## Lattice parameter a, formation energy, density and band gap calculated for crystals with the zinc-blende structure

For 6 crystals with the zinc-blende structure we calculated the lattice parameter a, formation energy, density and band gap with LDA, using GPAW. The results are collected in the table below. Calculations with LDA typically underestimate volumes by a small amount and therefore overestimate densities slightly.

<table>
<tr><th>crystal</th><th>a (Å)</th><th>formation energy (eV/atom)</th><th>density (g/cm³)</th><th>band gap (eV)</th></tr>
<tr><td>PtGe</td><td>5.50</td><td>-0.1176</td><td>10.685</td><td>0.0</td></tr>
<tr><td>BP</td><td>4.49</td><td>-0.4509</td><td>3.060</td><td>1.2</td></tr>
<tr><td>BN</td><td>3.58</td><td>-1.5724</td><td>3.596</td><td>4.4</td></tr>
<tr><td>BeO</td><td>3.78</td><td>-3.0424</td><td>3.069</td><td>6.7</td></tr>
<tr><td>BAs</td><td>4.74</td><td>-0.0325</td><td>5.350</td><td>1.1</td></tr>
<tr><td>ZrN</td><td>4.88</td><td>-1.7546</td><td>6.033</td><td>0.0</td></tr>
</table>

The band gap diminishes with each step down the group in the series BN 4.4 eV, BP 1.2 eV, BAs 1.1 eV, in which all other elements are kept the same. In general, the lattice parameter a tends to be smaller where the band gap is larger. The comparison of BeO with BN runs counter to this trend. Although BeO has the larger band gap of the two (6.7 eV against 4.4 eV), its lattice parameter a is larger (3.78 Å against 3.58 Å).